# Cadmium-doped crystals: calculated distance to the site's neighbours, change in volume per atom and maximum gap near the Fermi level

The distance to the site's neighbours, change in volume per atom and maximum gap near the Fermi level shown below for 12 cadmium-doped crystals were calculated with PBE+D3(BJ), with every run done in VASP.

```
crystal      crystal structure                      defect  mean distance to neighbours (Å)  change in volume (%)  max. gap near the Fermi level (eV)
BiSb3Te6                   R3m  Cd-doped, cell of 30 atoms                           3.0490                -1.277                               0.364
BiSb3Te3Se3                 P1  Cd-doped, cell of 30 atoms                           3.0033                -1.561                               0.451
BiSbTeSe2                  R3m  Cd-doped, cell of 35 atoms                           2.9874                -1.155                               0.594
BiSbTe2S                   R3m  Cd-doped, cell of 35 atoms                           2.9061                -0.941                               0.231
AuBr                  P4_2/ncm  Cd-doped, cell of 32 atoms                           2.8849                 1.236                               0.665
SbBr3                      R-3  Cd-doped, cell of 32 atoms                           2.7943                -2.286                               2.420
BiSBr                     Pnma  Cd-doped, cell of 24 atoms                           2.7587                -0.687                               1.612
GaAlAs2                  P-4m2  Cd-doped, cell of 32 atoms                           2.5866                 1.180                               0.868
GaInS2                   P-6m2  Cd-doped, cell of 32 atoms                           2.5752                -1.226                               0.733
Bi2BrClO2                 Imma  Cd-doped, cell of 24 atoms                           2.3969                -0.549                               2.528
BiIO                    P4/nmm  Cd-doped, cell of 24 atoms                           2.3922                 0.406                               1.838
ZnSn2O3                 P2_1/m  Cd-doped, cell of 24 atoms                           2.3258                -1.813                               0.723
```

Of all the crystals in the table, Cd-doped AuBr has the largest change in volume per atom (1.236 %) and Cd-doped SbBr3 has the smallest change in volume per atom (-2.286 %). No clear relation between change in volume per atom and distance to the site's neighbours shows up in this table. The 5 crystals that contain antimony have a mean change in volume per atom of -1.444 %, compared with -0.208 % for the rest.